Below are elastic constant C11 and bulk modulus of 12 crystals of three elements. All values were calculated in UPET with PET-OMat-S.

| crystal | structure | C11 (GPa) | bulk modulus (GPa) |
|---|---|---|---|
| TaCrN2 | P4/mmm | 404.4 | 268.7 |
| WMo2N3 | P-6m2 | 554.7 | 348.3 |
| FeMo4S8 | F-43m | 111.4 | 87.7 |
| In3BP4 | P-43m | 111.3 | 73.8 |
| Co2Ni9Pt | P4/mmm | 273.5 | 197.5 |
| Co3PdPt3 | R3 | 299.8 | 171.2 |
| Fe2Co3Au3 | P4mm | 201.9 | 150.8 |
| FeCoSi4 | R-3m | 223.5 | 130.8 |
| ZrHfC2 | P4/mmm | 437.5 | 228.8 |
| Ta4CN2 | I-4m2 | 666.1 | 305.4 |
| Ta3NbAl8 | P3m1 | 251.4 | 138.5 |
| AgInTe2 | R3m | 52.6 | 33.4 |

A higher elastic constant C11 tends to go with a higher bulk modulus, with some exceptions. The trend does not hold for Co3PdPt3 and Co2Ni9Pt. Co3PdPt3 has the higher elastic constant C11, 299.8 GPa against 273.5 GPa, but its bulk modulus is lower, 171.2 GPa against 197.5 GPa. The 3 crystals that contain nitrogen have a mean elastic constant C11 of 541.7 GPa, the others one of 218.1 GPa. Ta4CN2 has the highest elastic constant C11 (666.1 GPa), AgInTe2 the lowest elastic constant C11 (52.6 GPa).